Here we compare 6 crystals of space group P6_3/mmc by their bulk modulus, elastic constant C11, shear modulus and density. The values are not measured but calculated, with MACE-MPA-0 in MACE.

```
crystal    bulk modulus (GPa)  C11 (GPa)  shear modulus (GPa)  density (g/cm³)
SrCuN                      79      137.8                 39.9              5.9
Zr2InSi                    96      120.0                 42.7              6.0
Nb2SbC                    195      276.2                 78.1              8.2
BaLiPdH3                   44       73.2                 15.6              4.8
KBa3Ru2O9                  61      106.3                 29.7              5.0
MgCu2Si                    91      127.3                 16.0              5.2
```

No crystal in the table exceeds Nb2SbC in shear modulus, which reaches 78.1 GPa there, and none falls below BaLiPdH3, at 15.6 GPa. On the whole, the shear modulus is higher where the density is higher, though the tendency is not without exceptions. Compare MgCu2Si with KBa3Ru2O9. The density of MgCu2Si is 5.2 g/cm³, that of KBa3Ru2O9 5.0 g/cm³, and yet the shear modulus of MgCu2Si (16.0 GPa) is lower than that of KBa3Ru2O9 (29.7 GPa).